# Formation energy and mean nearest-neighbour distance of crystals that contain silicon

This table reports the formation energy and mean nearest-neighbour distance of 11 crystals that contain silicon, calculated with PBEsol using the unnamed plane-wave code.

\begin{tabular}{lrrr}
\hline
crystal & structure & formation energy (eV/atom) & mean nearest-neighbour distance (Å) \\
\hline
SiSnC8 & P1 & 0.76 & 1.637 \\
TaWSi2C4 & I-4 & 0.30 & 1.936 \\
SiSn2Pb & R3m & 0.23 & 2.677 \\
SiSn9 & R3m & 0.05 & 2.757 \\
PtSi & CsCl type & -0.29 & 2.637 \\
Ni3PdSi2Ge2 & Pm & -0.48 & 2.322 \\
ScHf3Ti4Si8 & Pm & -0.86 & 2.512 \\
Y2NiSiS6 & P4/mmm & -0.94 & 2.386 \\
ZrRuSi & Ima2 & -0.99 & 2.561 \\
SiGeO4 & I4\_1md & -2.24 & 1.788 \\
Y2Si2O7 & C2/m & -3.31 & 1.744 \\
\hline
\end{tabular}

Comparing the formation energy with the mean nearest-neighbour distance across the table reveals no systematic trend. The smallest mean nearest-neighbour distance is found for SiSnC8 (1.637 Å), the largest mean nearest-neighbour distance for SiSn9 (2.757 Å).